Mean nearest-neighbour distance and maximum atomic spin moment across a set of crystals with the Heusler structure that contain cobalt

What follows is a table of 17 crystals with the Heusler structure that contain cobalt together with their mean nearest-neighbour distance and maximum atomic spin moment. The values are not measured but calculated, using PBE as implemented in GPAW 26.7.0.

```
crystal	mean nearest-neighbour distance (Å)	max. spin moment of an atom (μB)
CoAg2Sn	2.85	1.589
Ta2CoMo	2.73	0.982
CoAg2Ru	2.72	1.884
AlCoAg2	2.70	1.377
Co2AgSn	2.67	0.881
TiCo2Sn	2.64	1.042
InCo2Ge	2.63	0.730
VCo2Sn	2.61	1.047
InFeCo2	2.59	2.813
CdFeCo2	2.58	2.754
AlCo2Ag	2.58	1.018
Ti2FeCo	2.57	0.837
AlCo2Ru	2.54	1.521
CoCu2Ru	2.53	1.790
VCo2Ge	2.50	1.062
Al2CoNi	2.50	0.607
Mn2FeCo	2.46	2.381
```

The largest mean nearest-neighbour distance in the table belongs to CoAg2Sn and the smallest to Mn2FeCo, the two values being 2.85 Å and 2.46 Å. No clear connection between the mean nearest-neighbour distance and the maximum atomic spin moment can be made out in this table. A similar mean nearest-neighbour distance does not imply a similar maximum atomic spin moment, as Ta2CoMo and CoAg2Ru show: their mean nearest-neighbour distances of 2.73 Å and 2.72 Å nearly coincide, while their maximum atomic spin moments are 0.982 μB and 1.884 μB.